### Poisson's ratio, transverse speed of sound and Young's modulus for crystals that contain silver

This page gathers Poisson's ratio, transverse speed of sound and Young's modulus for 8 crystals that contain silver. None of these numbers are measured. They come from MACE-MPA-0 calculations run in MACE 0.3.16.

| crystal | Poisson's ratio | transverse speed of sound (km/s) | Young's modulus (GPa) |
|---|---|---|---|
| Co10AgPd3 (Pm) | 0.29 | 2.962 | 217.4 |
| Co2AgIr (Pmm2) | 0.32 | 2.230 | 163.6 |
| Ta2CuAgO6 (R32) | 0.32 | 2.907 | 196.2 |
| Ag4TeSe5 (I4/m) | 0.34 | 1.569 | 46.6 |
| LiAgB2Se4 (I-4) | 0.35 | 2.091 | 58.8 |
| AlAgSeS (I2_12_12_1) | 0.36 | 1.921 | 43.6 |
| Cu2AgSn (Pmm2) | 0.37 | 1.660 | 68.5 |
| Ni4CuAg7Sn4 (Pm) | 0.39 | 1.465 | 55.9 |

On the whole, a higher transverse speed of sound goes with a lower Poisson's ratio in this table. Expect some exceptions. Compare AlAgSeS with Ag4TeSe5: AlAgSeS has a higher transverse speed of sound (1.921 km/s versus 1.569 km/s), and still its Poisson's ratio of 0.36 is higher than the 0.34 of Ag4TeSe5. The transverse speed of sound ranges from 1.465 km/s for Ni4CuAg7Sn4 up to 2.962 km/s for Co10AgPd3.